## Point defects in crystals that contain oxygen: maximum gap near the Fermi level and maximum atomic spin moment

The following table holds calculated maximum gap near the Fermi level and maximum atomic spin moment for 14 point defects in crystals that contain oxygen. We run all calculations with PBE in Quantum ESPRESSO 7.5. The crystal structures used here are relaxed beforehand with r2SCAN.

| crystal | crystal structure | defect | max. gap near the Fermi level (eV) | max. spin moment of an atom (μB) |
|---|---|---|---|---|
| LaYNb2O8 | C2 | 25% Zr | 3.6 | 0.19 |
| Y2TaNbO8 | P2 | 12.5% N | 2.1 | 0.49 |
| KAgO2 | Cmcm | 25% Sr | 1.0 | 0.19 |
| Ba3Ti2SnO9 | Cmm2 | 5.56% N | 1.7 | 0.62 |
| CsAuO | I4/mmm | 25% F | 0.9 | 0.15 |
| ZrO2 | P4_2/nmc | Ta-doped, cell of 24 atoms | 3.8 | 0.32 |
| MgZnO2 | P3m1 | 8.33% N | 1.3 | 0.48 |
| LaYP2O8 | I-4m2 | 25% Ge | 5.1 | 0.11 |
| GeO2 | P4_2/mnm | Ge vacancy, cell of 23 atoms | 1.9 | 0.51 |
| ZrHfO4 | P-4m2 | Hf vacancy, cell of 23 atoms | 2.7 | 0.67 |
| SiO2 | P4_2/mnm | N-doped, cell of 24 atoms | 4.4 | 0.56 |
| Mg2TiGeO6 | R3 | Ga-doped, cell of 40 atoms | 3.3 | 0.10 |
| K3TaNb2O9 | Cm | 11.1% N | 0.9 | 0.57 |
| Y3ScO6 | R3 | Ba-doped, cell of 30 atoms | 4.3 | 0.20 |

On average, the maximum gap near the Fermi level comes to 3.8 eV for the 4 crystals that contain yttrium and to 2.2 eV for the rest. Across the table, maximum atomic spin moment and maximum gap near the Fermi level vary without a clear pattern between them.